For each of 12 crystals of space group P4/nmm, the table gives mean nearest-neighbour distance, density of states near the Fermi level and formation energy. The values come from calculations with LDA, carried out in VASP.

```
crystal  mean nearest-neighbour distance (Å)  DOS within 0.2 eV of the Fermi level (states/eV per atom)  formation energy (eV/atom)
NdFeAsO                               2.2668                                                      2.785                     -1.9731
NaAlSi                                2.7121                                                      0.144                     -0.1119
LaFeAsO                               2.3094                                                      0.461                     -2.0450
ScFeAsO                               2.1729                                                      0.499                     -1.9426
LaAuSb2                               2.9915                                                      0.290                     -0.8137
TaCrN                                 2.0632                                                      0.354                     -1.0422
TiV2N                                 2.0890                                                      0.753                     -1.1147
CrCoAs                                2.3354                                                      1.071                     -0.1572
LuNiBC                                1.8295                                                      0.197                     -0.6080
TaAlN                                 2.2813                                                      0.356                     -0.8318
LaNiBN                                1.8636                                                      0.390                     -1.1480
PrClO                                 2.5348                                                      3.366                     -3.2875
```

A higher density of states near the Fermi level mostly goes with a lower formation energy in this set. Against the trend, CrCoAs, although its density of states near the Fermi level (1.071 states/eV per atom) is higher than that of TaCrN (0.354 states/eV per atom), has a formation energy of -0.1572 eV/atom, which is higher than the -1.0422 eV/atom of TaCrN.

The highest density of states near the Fermi level in the table belongs to PrClO (3.366 states/eV per atom), the lowest density of states near the Fermi level to NaAlSi (0.144 states/eV per atom). The 4 crystals that contain oxygen have a mean density of states near the Fermi level of 1.778 states/eV per atom, the remaining ones a mean of 0.444 states/eV per atom.